For 8 crystals that contain indium, the density, band gap and volume per atom have been calculated with r2SCAN, using VASP 6.6.1. The results are collected in the table below. The mean atomic mass is given by the composition and is therefore independent of the calculations reported here.

```
crystal,structure,density (g/cm³),band gap (eV),volume per atom (Å³),mean atomic mass (u)
TiIn,R-3m,6.83,0.000,19.769,81.34
GaIn,Aem2,6.38,0.000,24.026,92.27
AlIn3N4,P6_3mc,6.28,0.963,14.138,53.43
Y2InCu,P4/mmm,6.12,0.000,24.141,89.04
In3BiP2,I-4m2,5.77,0.000,29.517,102.56
In3As2P,C2,5.28,0.379,27.542,87.55
AlIn2Sb3,C222,5.19,0.631,33.180,103.65
Li2InCu,F-43m,5.17,0.000,15.449,48.06
```

Among all entries, the volume per atom is largest for AlIn2Sb3, with 33.180 Å³, and smallest for AlIn3N4, with 14.138 Å³. Where the volume per atom is larger, the mean atomic mass is usually higher too. The comparison of In3As2P with GaIn runs against this tendency. Although the volume per atom of In3As2P is larger, at 27.542 Å³ compared with 24.026 Å³, its mean atomic mass of 87.55 u is lower than the 92.27 u of GaIn.